Crystals of 5 elements compared by volume per atom and effective electron mass

For 10 crystals of 5 elements, the table gives the volume per atom and effective electron mass as calculated with r2SCAN in the unnamed code.

| crystal | structure | volume per atom (Å³) | electron mass (mₑ) |
|---|---|---|---|
| Ba2Sr2RuMoO8 | Amm2 | 14.618 | 0.69 |
| K3NaTeSeO8 | P3m1 | 16.598 | 0.66 |
| Zr4Hf2Ni3Pt3Ge6 | P-4m2 | 18.100 | 0.62 |
| BaSrTiPbO6 | Pmm2 | 14.094 | 0.51 |
| MgZnSiGeP4 | I-4 | 20.442 | 0.49 |
| SnAs2H5CI3 | Amm2 | 27.956 | 0.46 |
| Y2BiSb3Br2O8 | I4mm | 16.607 | 0.27 |
| Zn3Al3SbAs2Se3 | Cm | 23.868 | 0.14 |
| AlGa2In3As3P3 | P31m | 24.239 | 0.10 |
| AlGa2InSbAs3 | Cm | 25.643 | 0.05 |

We find the largest effective electron mass for Ba2Sr2RuMoO8, at 0.69 mₑ, and the smallest effective electron mass for AlGa2InSbAs3, at 0.05 mₑ. Where the volume per atom is larger, the effective electron mass tends to be smaller. Compare K3NaTeSeO8 and BaSrTiPbO6. The volume per atom of K3NaTeSeO8 is larger, 16.598 Å³ against 14.094 Å³, but its effective electron mass is larger: 0.66 mₑ against 0.51 mₑ. For K3NaTeSeO8 and Y2BiSb3Br2O8, the volume per atom is almost equal at 16.598 Å³ and 16.607 Å³, whereas the effective electron mass comes to 0.66 mₑ and 0.27 mₑ. If we take the 3 crystals that contain aluminium, their effective electron mass averages 0.10 mₑ. The rest average 0.53 mₑ.